### Lattice parameter a, density of states near the Fermi level and lattice parameter b across a set of crystals of space group Immm that contain silicon

This table collects calculated values for 6 crystals of space group Immm that contain silicon. The properties shown are lattice parameter a, density of states near the Fermi level and lattice parameter b, and every value comes from MS-PBEl calculations in VASP 6.6.1.

```json
[
  {"crystal": "Nb2NiSi2", "a (Å)": 3.624, "DOS within 0.2 eV of the Fermi level (states/eV per atom)": 0.274, "b (Å)": 5.0487},
  {"crystal": "Nb2CuSi2", "a (Å)": 3.686, "DOS within 0.2 eV of the Fermi level (states/eV per atom)": 0.435, "b (Å)": 5.1682},
  {"crystal": "Nb2CoSi2", "a (Å)": 3.587, "DOS within 0.2 eV of the Fermi level (states/eV per atom)": 0.610, "b (Å)": 5.0320},
  {"crystal": "Zr2AlSi2", "a (Å)": 3.886, "DOS within 0.2 eV of the Fermi level (states/eV per atom)": 0.424, "b (Å)": 5.6005},
  {"crystal": "Hf2AlSi2", "a (Å)": 3.863, "DOS within 0.2 eV of the Fermi level (states/eV per atom)": 0.393, "b (Å)": 5.5599},
  {"crystal": "Nb2PtSi2", "a (Å)": 3.773, "DOS within 0.2 eV of the Fermi level (states/eV per atom)": 0.338, "b (Å)": 5.2076}
]
```

In this table, the ranking by lattice parameter b matches the ranking by lattice parameter a completely. No crystal changes its position between the two.